Below are 8 crystals that contain aluminium with their volume per atom, formation energy and density. Each value was computed in MACE at the MACE-MPA-0 level.

| crystal | volume per atom (Å³) | formation energy (eV/atom) | density (g/cm³) |
|---|---|---|---|
| LuAl7Au3 (R-3c) | 17.9 | -0.491 | 8.1 |
| LaLu3Al4O12 (Im-3m) | 10.1 | -3.331 | 7.9 |
| AlNi2As (Pmn2_1) | 13.5 | -0.396 | 6.7 |
| TiAl2Co2 (I4mm) | 13.0 | -0.489 | 5.6 |
| Al4Cu3 (C2/m) | 14.0 | -0.111 | 5.1 |
| NaAlGaAgO4 (P-3m1) | 12.1 | -1.866 | 5.0 |
| Al8Sb3P2N3 (P3m1) | 18.7 | -0.383 | 3.8 |
| ScAl2 (P6/mmm) | 18.3 | -0.461 | 3.0 |

Of all entries, Al8Sb3P2N3 shows the largest volume per atom, 18.7 Å³. At the other end is LaLu3Al4O12, with 10.1 Å³. In most cases, where the formation energy is higher, the volume per atom is larger.

Compare AlNi2As and LuAl7Au3. AlNi2As has the higher formation energy, -0.396 eV/atom against -0.491 eV/atom. Its volume per atom, 13.5 Å³, is still smaller than the 17.9 Å³ of LuAl7Au3. Formation energy: -0.491 eV/atom for LuAl7Au3, -0.489 eV/atom for TiAl2Co2. Volume per atom: 17.9 Å³ and 13.0 Å³. Close in the first, clearly apart in the second.